Computed density, minimum optical phonon frequency, maximum zone-centre phonon frequency without LO shift and formation energy for crystals of space group P2_1/m

Each of the 10 crystals of space group P2_1/m below appears with its density, minimum optical phonon frequency, maximum zone-centre phonon frequency without LO shift and formation energy. The values come from calculations with PET-MAD-S 1.6 in UPET 0.3.1.

\begin{tabular}{lrrrr}
\hline
crystal & density (g/cm³) & min. optical phonon at Γ (cm⁻¹) & max. phonon at Γ, no LO shift (cm⁻¹) & formation energy (eV/atom) \\
\hline
Si2GeP4 & 2.696 & -106.97 & 530.84 & 0.12 \\
Al6Se7 & 4.283 & -79.42 & 414.57 & -0.74 \\
LaAsS3 & 4.474 & 43.89 & 389.82 & -1.40 \\
In2CuSn & 7.690 & 36.05 & 181.54 & 0.04 \\
Hf2GeN4 & 7.855 & 69.65 & 902.96 & -1.18 \\
VMoGe4 & 7.902 & 94.33 & 342.28 & -0.14 \\
CdAg2Sn & 9.234 & 41.26 & 149.12 & 0.03 \\
CuAg2Sn & 9.541 & 62.04 & 167.28 & 0.07 \\
CuPd2Sn & 10.582 & 50.79 & 207.01 & -0.33 \\
HfTaSi2 & 10.876 & 113.66 & 448.33 & -0.68 \\
\hline
\end{tabular}

The density ranges from 2.696 g/cm³ for Si2GeP4 to 10.876 g/cm³ for HfTaSi2. On the whole, the density grows with the minimum optical phonon frequency: where the minimum optical phonon frequency is higher, the density is mostly higher too. Compare VMoGe4 with CuPd2Sn: the minimum optical phonon frequency of VMoGe4, 94.33 cm⁻¹, exceeds that of CuPd2Sn, 50.79 cm⁻¹, yet the density of VMoGe4, 7.902 g/cm³, is lower than the 10.582 g/cm³ of CuPd2Sn. Of the crystals in the table, 4 contain tin. Their mean density is 9.262 g/cm³, against 6.348 g/cm³ for the remainder. In the phonon table, a negative frequency stands for an imaginary mode, and such a mode shows that the structure is not stable in this form.